**Bulk modulus, Debye temperature and longitudinal speed of sound of crystals of three elements**

Each row of the table is one of 9 crystals of three elements, and the columns give the bulk modulus, Debye temperature and longitudinal speed of sound. These values were obtained by calculation with PET-MAD-S 1.6 in UPET.

| crystal | structure | bulk modulus (GPa) | elastic Debye temperature (K) | longitudinal speed of sound (km/s) |
|---|---|---|---|---|
| KTlTe | Pnma | 9.03 | 89.3 | 1.66 |
| Na6ZnCd2 | C2/m | 15.47 | 170.5 | 2.97 |
| Sn2TeSe | P4/mmm | 42.85 | 204.5 | 3.45 |
| Ge5Te4S | Cm | 29.99 | 214.7 | 3.22 |
| Ca3SnTe4 | Pm-3m | 41.23 | 242.2 | 3.98 |
| MgZnSe2 | Pmc2_1 | 53.49 | 261.3 | 4.44 |
| SrCdF4 | P4/nmm | 89.99 | 304.0 | 4.85 |
| Ge4TeS3 | Pm-3m | 59.77 | 310.1 | 4.63 |
| CaZn3Cu2 | P6/mmm | 76.01 | 320.9 | 4.47 |

A crystal with a higher longitudinal speed of sound will, more often than not, also have a higher bulk modulus. The trend breaks for Ca3SnTe4 and Sn2TeSe: Ca3SnTe4 has a higher longitudinal speed of sound (3.98 km/s, against 3.45 km/s for Sn2TeSe), but the bulk modulus of Ca3SnTe4 is lower, at 41.23 GPa against 42.85 GPa. For longitudinal speed of sound, the table runs from 1.66 km/s for KTlTe up to 4.85 km/s for SrCdF4.